**A survey of point defects in crystals that contain aluminium by calculated defect formation energy and gap between filled and empty levels**

Listed below are 12 point defects in crystals that contain aluminium, each with its defect formation energy and gap between filled and empty levels as calculated with PBE+D3(BJ) in GPAW.

\begin{tabular}{lrrrr}
\hline
crystal & crystal structure & defect & defect formation energy (eV) & gap between filled and empty levels (eV) \\
\hline
Al2AsPO8 & P222 & As-on-Al antisite (site 2 of 2), cell of 24 atoms & 5.9 & 2.689 \\
AlPS4 & P222 & P vacancy (site 2 of 2), cell of 23 atoms & 4.2 & 0.020 \\
AlBPN & R3m & Al-on-P antisite, cell of 28 atoms & 4.1 & 0.000 \\
Al4TeSe2S & P3m1 & S vacancy, cell of 31 atoms & 4.1 & 0.352 \\
Al4SeS3 & P3m1 & S vacancy (site 1 of 3), cell of 31 atoms & 3.9 & 0.839 \\
AlPSe2S2 & P-4 & P vacancy, cell of 23 atoms & 3.8 & 0.000 \\
Al4Se3S & P3m1 & Al vacancy (site 1 of 4), cell of 31 atoms & 2.7 & 0.000 \\
Al3Ga5Se8 & P3m1 & Al vacancy (site 1 of 3), cell of 47 atoms & 2.3 & 0.000 \\
AlSbSe3 & P3m1 & Se vacancy (next to 3 Sb), cell of 34 atoms & 1.5 & 0.369 \\
Al2SeS & R3m & Se-on-S antisite (site 2 of 2), cell of 32 atoms & 0.5 & 1.176 \\
Al8Se7S & Cm & S-on-Se antisite (site 1 of 7), cell of 32 atoms & -0.5 & 1.203 \\
Al2Se2BrCl & Pmm2 & Li interstitial, −1.2\% biaxial strain in the (001) plane, cell of 25 atoms & -0.5 & 0.000 \\
\hline
\end{tabular}

No clear connection between the defect formation energy and the gap between filled and empty levels appears in these data.

Defect energies refer to neutral defects, with atoms exchanged with the pure elements.